The table lists density, mean nearest-neighbour distance and formation energy for 14 crystals that contain indium. All values were calculated with PET-OMat-S in UPET 0.3.1.

| crystal | structure | density (g/cm³) | mean nearest-neighbour distance (Å) | formation energy (eV/atom) |
|---|---|---|---|---|
| InBiTe2 | R-3m | 6.9 | 3.2309 | -0.251 |
| TmInFe2 | Heusler | 9.5 | 2.8173 | 0.139 |
| In2Cu3Ag3 | Pmm2 | 9.3 | 2.7797 | 0.037 |
| In4NiCu | I422 | 8.3 | 2.7576 | -0.052 |
| Al4In4Sb5As3 | Pmm2 | 4.8 | 2.6586 | -0.182 |
| NbV2In | Ama2 | 7.7 | 2.6269 | 0.115 |
| In8As3P5 | Pm | 4.9 | 2.5977 | -0.225 |
| In2Co3Pd3Sn2 | Pmm2 | 9.0 | 2.5828 | -0.105 |
| Ga3In3Sb2P4 | P3m1 | 4.8 | 2.5385 | -0.170 |
| Al4GaInAs6 | C222 | 4.2 | 2.5001 | -0.406 |
| SrLiAl2InP4 | P-42m | 3.0 | 2.4814 | -0.542 |
| Y2InN3 | C2/c | 6.5 | 2.4047 | -1.100 |
| Ga5InP6 | Pmm2 | 4.1 | 2.3972 | -0.379 |
| Al5InN6 | R3 | 4.0 | 1.9227 | -1.180 |

The highest formation energy belongs to TmInFe2 (0.139 eV/atom), and the lowest formation energy to Al5InN6 (-1.180 eV/atom). Where the formation energy is higher, the density is mostly higher too.

One exception is Ga3In3Sb2P4. Its formation energy is higher than that of InBiTe2, -0.170 eV/atom against -0.251 eV/atom. Yet its density is lower, 4.8 g/cm³ against 6.9 g/cm³. The mean formation energy is -0.578 eV/atom for the 4 crystals that contain aluminium, and -0.199 eV/atom for the rest.